## Crystals that contain tin, calculated maximum zone-centre phonon frequency without LO shift and lattice thermal conductivity at 300 K

Calculated maximum zone-centre phonon frequency without LO shift and lattice thermal conductivity at 300 K of 11 crystals that contain tin (r2SCAN, the unnamed code).

```
crystal             max. phonon at Γ, no LO shift (cm⁻¹)  lattice thermal conductivity at 300 K (W/(m K))
SnPb6Te7 (R-3m)                                    126.1                                             0.81
CdAg2SnTe4 (I-42m)                                 182.0                                             1.53
MgAg2SnTe4 (I-42m)                                 248.5                                             1.35
Ge5Sn3 (R3m)                                       269.0                                            12.42
Cu2ZnSnS4 (I-4)                                    344.1                                             9.55
Si3Ge4Sn (R3m)                                     404.1                                            35.32
TiSnS4 (I-4)                                       417.7                                             1.92
Ca2SnO4 (Imma)                                     609.9                                            12.69
Ba3HfSn2O9 (P-3m1)                                 782.8                                             7.66
SiSn3O8 (Cmmm)                                     812.5                                            26.27
SnSiO4 (P2_1/c)                                    849.8                                            12.64
```

On the whole, the lattice thermal conductivity at 300 K is higher where the maximum zone-centre phonon frequency without LO shift is higher. TiSnS4 is an exception: its maximum zone-centre phonon frequency without LO shift is higher than that of Ge5Sn3 (417.7 cm⁻¹ against 269.0 cm⁻¹), yet its lattice thermal conductivity at 300 K is lower (1.92 W/(m K) against 12.42 W/(m K)).

The mean lattice thermal conductivity at 300 K is 24.74 W/(m K) among the 3 crystals that contain silicon and 5.99 W/(m K) among the others. The highest lattice thermal conductivity at 300 K belongs to Si3Ge4Sn, at 35.32 W/(m K). The lowest lattice thermal conductivity at 300 K belongs to SnPb6Te7, at 0.81 W/(m K). The calculations leave open whether every crystal here can be made. Some exist only on paper.